Crystals that contain hydrogen: effective electron mass, volume per atom and elastic constant C13

For 8 crystals that contain hydrogen, effective electron mass, volume per atom and elastic constant C13 were calculated with PBE, using VASP.

| crystal | electron mass (mₑ) | volume per atom (Å³) | C13 (GPa) |
|---|---|---|---|
| AlH3 (R-3c) | 0.31 | 8.6 | 15.5 |
| LuHS (P4/nmm) | 0.35 | 14.5 | 55.9 |
| AgHF2 (R-3m) | 0.58 | 14.9 | 36.7 |
| BaLiPdH3 (P6_3/mmc) | 0.41 | 15.0 | 7.8 |
| ScH2F (P4/mmm) | 1.04 | 15.4 | 8.9 |
| Na2HCl (P4/mbm) | 0.46 | 18.9 | -1.4 |
| CsRb3H2Br2 (I4/mmm) | 0.55 | 39.7 | 4.1 |
| Cs3HBr2 (P-6m2) | 0.44 | 45.3 | 5.4 |

The elastic constant C13 is highest for LuHS, at 55.9 GPa, and lowest for Na2HCl, at -1.4 GPa. Where the elastic constant C13 is higher, the volume per atom is usually smaller. Cs3HBr2 does not fit this trend. Its elastic constant C13 is higher than that of Na2HCl (5.4 GPa against -1.4 GPa), yet its volume per atom is larger (45.3 Å³ against 18.9 Å³). PBE usually gives volumes slightly larger than measured, and so densities slightly too low.